# Elastic constant C33 and volume per atom for a set of crystals that contain cadmium

For 16 crystals that contain cadmium I computed elastic constant C33 and volume per atom at the PBEsol level in VASP 6.6.1. The table gives the values.

| crystal | structure | C33 (GPa) | volume per atom (Å³) |
|---|---|---|---|
| MgZn2CdO4 | R3m | 224.96 | 12.840 |
| BeCd2SeS2 | P3m1 | 135.53 | 22.138 |
| Zn3CdTeS3 | P3m1 | 122.40 | 22.694 |
| CdCoO2 | P-4m2 | 120.19 | 13.427 |
| CdSe | NiAs type | 117.46 | 22.713 |
| Cd2SeS | R-3m | 117.22 | 21.036 |
| CaCd2P2 | P-3m1 | 98.41 | 21.703 |
| SrCd2P2 | P-3m1 | 96.73 | 23.179 |
| ZnCd2Se3 | P3m1 | 96.09 | 26.228 |
| InCdAsTe | R3m | 85.97 | 31.090 |
| MgCdSe2 | P3m1 | 75.63 | 27.200 |
| Cd2HgTe2S | P3m1 | 74.57 | 31.098 |
| Cd4HgSe5 | I-4m2 | 62.96 | 28.404 |
| Cd2SeO | P-4m2 | 62.71 | 21.111 |
| ZnCd2Te3 | I-4m2 | 58.61 | 32.033 |
| Cd2PI | P3m1 | 34.40 | 30.966 |

In most cases a larger volume per atom goes along with a lower elastic constant C33. This does not hold for SrCd2P2 and Cd2SeO. Although SrCd2P2 has the larger volume per atom (23.179 Å³ against 21.111 Å³), its elastic constant C33 of 96.73 GPa is higher than that of Cd2SeO, 62.71 GPa. Comparing BeCd2SeS2 with Cd2SeS gives another exception. BeCd2SeS2 has the larger volume per atom, 22.138 Å³ compared with 21.036 Å³. Its elastic constant C33, however, is higher, with 135.53 GPa for BeCd2SeS2 and 117.22 GPa for Cd2SeS. Of all the crystals, MgZn2CdO4 has the highest elastic constant C33, at 224.96 GPa, and Cd2PI has the lowest, at 34.40 GPa.